### Calculated values: density, volume per atom and formation energy of crystals that contain carbon

We calculated the density, volume per atom and formation energy of 8 crystals that contain carbon with PBE in VASP. The table collects the results.

| crystal | structure | density (g/cm³) | volume per atom (Å³) | formation energy (eV/atom) |
|---|---|---|---|---|
| Si2Pb3C3 | P3m1 | 7.699 | 19.24 | 0.866 |
| AlC6 | P6/mmm | 1.621 | 14.49 | 0.220 |
| ZrSi4SnC4 | Imm2 | 4.621 | 13.31 | 0.067 |
| Si4GeC3 | P3m1 | 3.375 | 13.59 | 0.049 |
| Hf3Nb3C5 | Cm | 10.195 | 12.95 | -0.852 |
| CaCd3C4O12 | P-1 | 4.085 | 12.55 | -1.585 |
| TaSi2Ge2C | Cm | 6.251 | 17.46 | 0.307 |
| Nb6CN2 | P-31m | 8.038 | 13.71 | -0.837 |

Among these crystals, Si2Pb3C3 has the highest formation energy, at 0.866 eV/atom, and CaCd3C4O12 the lowest formation energy, at -1.585 eV/atom. Where the formation energy is higher, the volume per atom is mostly larger as well. ZrSi4SnC4 runs against this tendency: its formation energy is higher than that of Nb6CN2 (0.067 eV/atom vs. -0.837 eV/atom), but its volume per atom is smaller (13.31 Å³ vs. 13.71 Å³).

These calculations do not show whether all of these crystals can be made, and some exist only on paper.